## Crystals that contain vanadium: density and volume per atom

The table below lists the density and volume per atom of 7 crystals that contain vanadium, all calculated with r2SCAN+SOC in the unnamed plane-wave code.

```
crystal       structure  density (g/cm³)  volume per atom (Å³)
Nb2V2Si4As3P       I4mm              6.1                14.988
VP2                C2/m              4.6                13.625
VMo2             I4/mmm              9.1                14.763
Nb3VN4             Pmm2              7.9                10.156
TaVGe            P4/nmm             11.1                15.152
VRh8             I4/mmm             11.8                13.611
VGa                Cmcm              7.2                13.914
```

For these crystals, the density and the volume per atom appear to be unrelated. It is useful to keep in mind that density equals the mean atomic mass over the volume per atom. If the mass is given in u and the volume in Å³, a factor of 1.6605 converts the result to g/cm³.